## Crystals of space group Amm2: bulk modulus, shear modulus and volume per atom

Calculated values of bulk modulus, shear modulus and volume per atom are tabulated for 13 crystals of space group Amm2. The method is PBEsol and the program GPAW 26.7.0.

```
crystal      bulk modulus (GPa)  shear modulus (GPa)  volume per atom (Å³)
BaSiO3                    95.26                   55                13.128
Al2In2BiP3                62.99                   30                25.333
PdPt5Ge3                 209.29                   43                15.100
Si7Ge                     90.77                   60                20.441
Mo2SiGe3                 190.14                  157                14.454
Zn3CdO4                  120.33                   27                13.352
Y2Al2SiGe                 91.73                   64                19.499
TaNbB2                   291.42                  222                11.144
WMoSiGe3                 197.01                  160                14.499
Mg2ZnCdSeS3               59.30                   20                22.960
Si7Sn                     83.42                   53                21.668
Al2In2As3P                67.41                   34                24.648
Si3SnC4                  194.27                  144                11.671
```

Crystals with a higher bulk modulus mostly have a higher shear modulus as well. PdPt5Ge3 and Y2Al2SiGe go against this: PdPt5Ge3 has the higher bulk modulus (209.29 GPa against 91.73 GPa), yet its shear modulus is lower (43 GPa against 64 GPa). TaNbB2 has the highest shear modulus in the table (222 GPa) and Mg2ZnCdSeS3 the lowest (20 GPa). Calculations of this kind do not show whether all of these crystals can be made, and some exist only on paper.